## Computed mean nearest-neighbour distance and band gap for crystals that contain barium

The table holds 9 crystals that contain barium. It lists their mean nearest-neighbour distance and band gap. CP2K was used to compute these with optB88-vdW. Mean atomic mass is taken from the formula. It is not part of the computed results.

```
crystal,structure,mean nearest-neighbour distance (Å),band gap (eV),mean atomic mass (u)
Ba2Bi2Te5,P-3m1,3.295,0.00,147.8
KBa,CsCl type,4.390,0.00,88.2
BaNi2As2,C2/m,2.578,0.00,80.9
BaMg2As2,P-3m1,2.866,1.25,67.2
Ba3HfSn2O9,P4/mmm,2.268,0.97,64.8
BaSr3O4,Pm-3m,2.648,2.55,58.0
BaAl4,I4/mmm,2.884,0.00,49.1
BaTiO3,P6_3/mmc,2.161,1.74,46.6
BaMo2Se2O11,Cmc2_1,1.830,2.25,41.4
```

Among the crystals here, 4 contain oxygen. For these, the band gap averages 1.88 eV. For all others it averages 0.25 eV. Crystals with a higher mean atomic mass mostly have a smaller band gap. This is a tendency, not a strict rule. BaMg2As2 and BaAl4 go against this tendency. BaMg2As2 has the higher mean atomic mass, 67.2 u against 49.1 u. Yet its band gap is larger, 1.25 eV against 0.00 eV.